### Young's modulus and Debye temperature for a set of crystals of space group C222

For 15 crystals of space group C222, the Young's modulus and Debye temperature were calculated with PBEsol in the unnamed plane-wave code, and the results are collected in the table.

| crystal | Young's modulus (GPa) | elastic Debye temperature (K) |
|---|---|---|
| NbMo2Si6 | 382.55 | 702 |
| WMo2Si6 | 387.48 | 638 |
| Ti2VGe6 | 251.98 | 512 |
| Ti2NbGe6 | 258.66 | 504 |
| Ti2TaGe6 | 262.55 | 475 |
| Zr3HfO8 | 111.88 | 370 |
| AlGa2In3P6 | 100.90 | 357 |
| Al5InAs6 | 94.15 | 347 |
| AlGa3In2As6 | 90.12 | 299 |
| Zn3CdAs8 | 69.85 | 258 |
| Ga2InSb3 | 65.22 | 226 |
| AlGa2In3Sb6 | 61.54 | 221 |
| PdPtSn8 | 81.27 | 218 |
| Hf2TiO6 | 25.75 | 177 |
| Mn2TeSe | 28.63 | 162 |

On the whole, the Young's modulus and the Debye temperature rise together: where the Young's modulus is higher, the Debye temperature is mostly higher too. The trend does not hold everywhere. Compared with Ti2VGe6, Ti2TaGe6 has a higher Young's modulus (262.55 GPa against 251.98 GPa), but its Debye temperature is lower (475 K against 512 K). The series Ti2VGe6 251.98 GPa, Ti2NbGe6 258.66 GPa, Ti2TaGe6 262.55 GPa differs only in one element, taken from successive rows of the same group. The Young's modulus rises with each step.